Crystals of three elements: shear modulus and maximum zone-centre phonon frequency without LO shift

The table below lists the shear modulus and maximum zone-centre phonon frequency without LO shift of 10 crystals of three elements. I calculate all values with PBEsol in the unnamed code.

| crystal | structure | shear modulus (GPa) | max. phonon at Γ, no LO shift (cm⁻¹) |
|---|---|---|---|
| LaScP | I4/mmm | 29.9 | 272.9 |
| Cu2AgRh | Heusler | 45.9 | 216.5 |
| SrCuN | P6_3/mmc | 50.3 | 276.7 |
| Ge3SeS2 | P-3m1 | 51.6 | 252.2 |
| Ta2Al5Pt | P4/mmm | 62.8 | 334.7 |
| TiAl5Rh | P4/mmm | 68.9 | 363.4 |
| InNi6Sn | P-6m2 | 71.1 | 274.5 |
| TaAlO4 | I4_1/amd | 98.5 | 959.9 |
| TaNbO4 | Cmmm | 102.1 | 678.3 |
| NbMoN2 | Pnnm | 198.6 | 621.3 |

Cu2AgRh has the lowest maximum zone-centre phonon frequency without LO shift, 216.5 cm⁻¹, and TaAlO4 the highest, 959.9 cm⁻¹. I see a tendency for the shear modulus to be higher in crystals whose maximum zone-centre phonon frequency without LO shift is higher. Ta2Al5Pt and InNi6Sn go against this: Ta2Al5Pt has the higher maximum zone-centre phonon frequency without LO shift (334.7 cm⁻¹ against 274.5 cm⁻¹), yet its shear modulus is lower, 62.8 GPa against 71.1 GPa. The crystals that contain tantalum (3 of them) have a mean maximum zone-centre phonon frequency without LO shift of 657.6 cm⁻¹, the others one of 325.4 cm⁻¹.